Computed mean nearest-neighbour distance, band gap, density and formation energy for crystals that contain rubidium

This table collects AM05 results for the mean nearest-neighbour distance, band gap, density and formation energy of 8 crystals that contain rubidium. I performed the calculations with SIESTA.

| crystal | structure | mean nearest-neighbour distance (Å) | band gap (eV) | density (g/cm³) | formation energy (eV/atom) |
|---|---|---|---|---|---|
| RbLi4La | P6/mmm | 3.28 | 0.0 | 1.975 | 0.203 |
| RbZn2BCl2O3 | R32 | 1.92 | 4.2 | 2.920 | -1.868 |
| RbZn2BH2O3 | R32 | 1.65 | 4.4 | 3.448 | -1.331 |
| CsRb4Ca2As3 | I4/mmm | 3.39 | 0.0 | 3.530 | -0.638 |
| RbCaIBr2 | Pmma | 3.02 | 3.8 | 3.530 | -2.091 |
| Rb2CdPbBr6 | P4/mmm | 3.02 | 0.7 | 4.214 | -1.339 |
| Rb2GaInSe4 | I-42m | 2.74 | 2.0 | 4.627 | -0.998 |
| Rb2Au6P2IBr | P3m1 | 2.61 | 0.2 | 7.376 | -0.209 |

I observe a tendency for the mean nearest-neighbour distance to decrease as the band gap increases, with some exceptions. An exception: RbCaIBr2 has a larger band gap than Rb2Au6P2IBr (3.8 eV against 0.2 eV), yet its mean nearest-neighbour distance of 3.02 Å is larger than the 2.61 Å of Rb2Au6P2IBr.